Density and c-axis product of resistivity and mean free path across crystals of space group I4/m

Here we turn to 6 crystals of space group I4/m. Their density and c-axis product of resistivity and mean free path, as calculated with PBEsol in the unnamed code, are listed in the table that follows.

| crystal | density (g/cm³) | c-axis product of resistivity and mean free path (×10⁻¹⁶ Ω m²) |
|---|---|---|
| Al4Co | 4.0 | 8.54 |
| Pt4Mo | 19.5 | 12.04 |
| Cu4Mo | 9.5 | 10.92 |
| Al4Ag | 4.4 | 5.97 |
| Ni4Mo | 9.8 | 8.63 |
| Al4Cu | 3.8 | 5.92 |

On the whole, crystals with a larger c-axis product of resistivity and mean free path also tend to have a higher density, although the trend is not without exceptions. Al4Co is one case that doesn't fit. Its c-axis product of resistivity and mean free path of 8.54 ×10⁻¹⁶ Ω m² is larger than the 5.97 ×10⁻¹⁶ Ω m² of Al4Ag. Its density of 4.0 g/cm³ is lower than the 4.4 g/cm³ of Al4Ag. Splitting the table into the 3 crystals that contain molybdenum and those that do not, we find mean values of the density of 12.9 g/cm³ and 4.1 g/cm³ respectively.